**Crystals that contain oxygen: band gap, shear modulus, transverse speed of sound and Poisson's ratio**

For 7 crystals that contain oxygen, the band gap, shear modulus, transverse speed of sound and Poisson's ratio were calculated with PBEsol, using VASP. The results are given in the following table.

| crystal | structure | band gap (eV) | shear modulus (GPa) | transverse speed of sound (km/s) | Poisson's ratio |
|---|---|---|---|---|---|
| CaHfTiPbO6 | Pm | 2.7 | 47 | 2.54 | 0.330 |
| MgSO4 | Cmcm | 5.6 | 52 | 4.16 | 0.213 |
| Li8SO3 | Pm-3m | 3.2 | 46 | 4.87 | 0.221 |
| V2O3 | R-3m | 0.0 | 25 | 2.99 | 0.365 |
| ScTaPb2O6 | Amm2 | 2.7 | 53 | 2.44 | 0.308 |
| Sr4TiSnO8 | C2/m | 3.3 | 66 | 3.50 | 0.279 |
| Cs3NbO8 | I-42m | 2.9 | 12 | 1.60 | 0.327 |

As a tendency, the crystals whose Poisson's ratio is higher show a smaller band gap. Compared with Li8SO3, Sr4TiSnO8 has a higher Poisson's ratio, 0.279 against 0.221. Its band gap, however, is larger: 3.3 eV against 3.2 eV.